## Young's modulus and elastic constant C12 of crystals of space group R-3

We calculated Young's modulus and elastic constant C12 for 12 crystals of space group R-3. The method was PBE, and the program was the unnamed code.

| crystal | Young's modulus (GPa) | C12 (GPa) |
|---|---|---|
| Li2TaAsO6 | 273.6 | 53.5 |
| Lu2O3 | 176.1 | 99.1 |
| TlSbO3 | 27.5 | 46.5 |
| HfCoO3 | 127.0 | 162.0 |
| Li2TaPO6 | 305.4 | 55.9 |
| HfNiO3 | 172.2 | 156.0 |
| Sc3GaO6 | 187.7 | 130.0 |
| Li2NbSbO6 | 237.7 | 53.3 |
| Li2NbBiO6 | 185.1 | 53.3 |
| MgSiO3 | 290.8 | 138.7 |
| Li2TaNbO6 | 239.2 | 49.0 |
| TiNiO3 | 207.0 | 159.2 |

No clear pattern links the Young's modulus to the elastic constant C12 in this set. The mean Young's modulus is 272.7 GPa among the 3 crystals that contain tantalum. It is 179.0 GPa among the others.